# Table of formation energy and mean nearest-neighbour distance for crystals of space group P4/mmm

This table collects calculated formation energy and mean nearest-neighbour distance for 10 crystals of space group P4/mmm, obtained with PW91 in SIESTA 5.4.2. Mean atomic masses are taken from the formulas, while all other values are calculated.

\begin{tabular}{lrrr}
\hline
crystal & mean atomic mass (u) & formation energy (eV/atom) & mean nearest-neighbour distance (Å) \\
\hline
NaScNb2O6 & 35.0 & -2.630 & 2.1444 \\
Sr2TiSnO6 & 43.8 & -2.765 & 2.1495 \\
Sr2ZrSnO6 & 48.1 & -2.803 & 2.2392 \\
Sr2HfTiO6 & 49.8 & -3.416 & 2.1519 \\
Sr2HfSnO6 & 56.8 & -2.866 & 2.2330 \\
SrCaPb2O6 & 63.8 & -1.527 & 2.3289 \\
AlCu9Pt2 & 82.4 & -0.164 & 2.5964 \\
CoCu9Pt2 & 85.1 & -0.025 & 2.5736 \\
PtWMo2 & 142.7 & -0.068 & 2.8013 \\
AgAu & 152.4 & -0.062 & 2.9186 \\
\hline
\end{tabular}

The formation energy ranges from −3.416 eV/atom for Sr2HfTiO6 to −0.025 eV/atom for CoCu9Pt2. As a tendency, the formation energy grows with the mean nearest-neighbour distance across these crystals. Sr2HfSnO6 has a larger mean nearest-neighbour distance than NaScNb2O6 (2.2330 Å against 2.1444 Å), yet its formation energy is lower: −2.866 eV/atom against −2.630 eV/atom. Likewise, PtWMo2 has a larger mean nearest-neighbour distance than CoCu9Pt2, with 2.8013 Å against 2.5736 Å, and yet the formation energy of PtWMo2, at −0.068 eV/atom, is lower than the value of −0.025 eV/atom for CoCu9Pt2. Down one group, with everything else unchanged, the formation energy falls throughout: Sr2TiSnO6 −2.765 eV/atom, Sr2ZrSnO6 −2.803 eV/atom, Sr2HfSnO6 −2.866 eV/atom.